# Crystals of space group Pnma, calculated shear modulus and mean nearest-neighbour distance

For 10 crystals of space group Pnma, the shear modulus and mean nearest-neighbour distance were calculated with MACE-MPA-0+D3(BJ) in MACE. The values are given below.

| crystal | shear modulus (GPa) | mean nearest-neighbour distance (Å) |
|---|---|---|
| Sb2Te3 | 9 | 2.915 |
| Sb2Se2S | 13 | 2.634 |
| Sb2SeS2 | 14 | 2.570 |
| Zn2BrN | 20 | 2.067 |
| LaLuSe3 | 28 | 2.782 |
| Y2Se2O | 30 | 2.467 |
| Al2SnO5 | 59 | 1.813 |
| Y3NbO7 | 70 | 2.109 |
| ScTa3O9 | 74 | 1.992 |
| AlHO2 | 114 | 1.374 |

AlHO2 has the highest shear modulus (114 GPa) and Sb2Te3 the lowest shear modulus (9 GPa). A tendency is seen for the mean nearest-neighbour distance to be smaller in crystals whose shear modulus is higher. LaLuSe3 and Sb2SeS2 run against this. LaLuSe3 has the higher shear modulus (28 GPa against 14 GPa), but its mean nearest-neighbour distance, 2.782 Å, is larger than the 2.570 Å of Sb2SeS2. Mean shear modulus: 69 GPa for the 5 crystals that contain oxygen, 17 GPa for all others.